## Band gap and density across crystals of space group R3m

Here are band gap and density for 8 crystals of space group R3m. All values come from r2SCAN calculations run in GPAW.

| crystal | band gap (eV) | density (g/cm³) |
|---|---|---|
| SiGe2Sn | 0.0 | 4.9 |
| HfNbSiC | 0.0 | 8.7 |
| HfMoCN | 0.0 | 11.2 |
| Si3Ge | 0.7 | 3.1 |
| Al2BiSb | 0.9 | 5.2 |
| AlInAs2 | 1.1 | 4.7 |
| Zn4SeS3 | 2.2 | 4.5 |
| ScAlN2 | 3.4 | 3.3 |

There is a general tendency for a higher density to come with a smaller band gap. AlInAs2 and Si3Ge don't fit this. The density of AlInAs2 is higher (4.7 g/cm³ vs. 3.1 g/cm³), but its band gap of 1.1 eV is larger than the 0.7 eV of Si3Ge. The density runs from 3.1 g/cm³ for Si3Ge up to 11.2 g/cm³ for HfMoCN.